This table gives calculated values of the mean nearest-neighbour distance and band gap for 12 films that contain oxygen. All values come from PBE calculations run in GPAW 26.7.0.

```
crystal          crystal structure    film  mean nearest-neighbour distance (Å)  band gap (eV)
TiWO4(010)                    Cmmm  10.4 Å                               1.9489            0.0
NaCoO2(11-20)             P6_3/mmc   5.9 Å                               1.9572            0.0
Rh2O3(0001)                   R-3c   4.7 Å                               1.9618            0.0
Si2SnO6(001)                  C2/c   7.7 Å                               1.6809            0.0
NiWO4(001)                    P2/c   9.9 Å                               1.8488            0.7
ZnCdO2(11-20)                  R3m   5.1 Å                               1.9645            1.1
NbNO(001)                   P2_1/c  10.3 Å                               1.9387            1.7
TiO2(110)                 I4_1/amd   4.0 Å                               1.8381            1.9
MgZn2O3(010)                  Imm2   4.9 Å                               1.9015            1.9
BaCeO2F2(11-20)                R3m   4.1 Å                               2.2604            2.1
NbBO4(110)                I4_1/amd   6.7 Å                               1.5811            2.7
MgO(001)                 rock salt   8.5 Å                               2.1174            3.5
```

The mean nearest-neighbour distance and the band gap vary here without any evident relation to each other.